We report surface energy, ionisation energy and electron affinity of 8 films with (010) faces, all computed with PBEsol using VASP 6.6.1.

```
crystal          crystal structure    film  surface energy (J/m²)  ionisation energy (eV)  electron affinity (eV)
BaCl2(010)                    Pnma   7.0 Å                  0.326                    7.07                    1.87
Sc2AlIn2N5(010)               Imm2   4.5 Å                  0.962                    4.26                    3.26
PbSnS2(010)                   Amm2   8.2 Å                  0.360                    5.21                    4.20
Ga3Sb2As(010)                 Imm2  12.7 Å                  0.564                    4.56                    4.26
TiO2(010)                     Pnma   7.5 Å                  0.437                    7.75                    4.44
TaAsO(010)                  P2_1/c   5.6 Å                  0.622                    4.74                    4.61
VNiTe4(010)                 P2_1/m   7.2 Å                  0.639                    4.68                    4.66
AlGa2As3(010)                   Cm   6.0 Å                  0.809                    5.09                    4.90
```

- The surface energy ranges from 0.326 J/m² for BaCl2(010) to 0.962 J/m² for Sc2AlIn2N5(010).
- A higher ionisation energy tends to go with a lower surface energy.
- Compared with Ga3Sb2As(010), AlGa2As3(010) has a higher ionisation energy, 5.09 eV against 4.56 eV, but a higher surface energy, 0.809 J/m² against 0.564 J/m².